Calculated lattice parameter a, band gap and lattice parameter b for crystals of space group Ibam that contain arsenic

The following lattice parameter a, band gap and lattice parameter b of 6 crystals of space group Ibam that contain arsenic were calculated with VASP at the PBEsol level.

| crystal | a (Å) | band gap (eV) | b (Å) |
|---|---|---|---|
| Na2SnAs2 | 7.25 | 0.7 | 11.2089 |
| Cs2SnAs2 | 7.69 | 0.9 | 14.6464 |
| Rb2SnAs2 | 7.42 | 0.7 | 13.9699 |
| K2SnAs2 | 7.20 | 0.9 | 13.3905 |
| K2NaGaAs2 | 6.70 | 0.9 | 14.7778 |
| Ba2ZnAs2 | 6.82 | 0.6 | 13.3465 |

- The band gap tends to follow the lattice parameter b: a larger lattice parameter b usually comes with a larger band gap.
- Rb2SnAs2 and K2SnAs2 go against this tendency: Rb2SnAs2 has the larger lattice parameter b (13.9699 Å against 13.3905 Å), yet its band gap is smaller (0.7 eV against 0.9 eV).
- With lattice parameters b of 13.3905 Å and 13.3465 Å, K2SnAs2 and Ba2ZnAs2 are almost alike in lattice parameter b, yet their band gaps differ clearly: 0.9 eV against 0.6 eV.
- The lattice parameter b increases steadily through Na2SnAs2 11.2089 Å, K2SnAs2 13.3905 Å, Rb2SnAs2 13.9699 Å, Cs2SnAs2 14.6464 Å, where a single element descends its group.
- The lattice parameters b span 11.2089 Å (Na2SnAs2) to 14.7778 Å (K2NaGaAs2).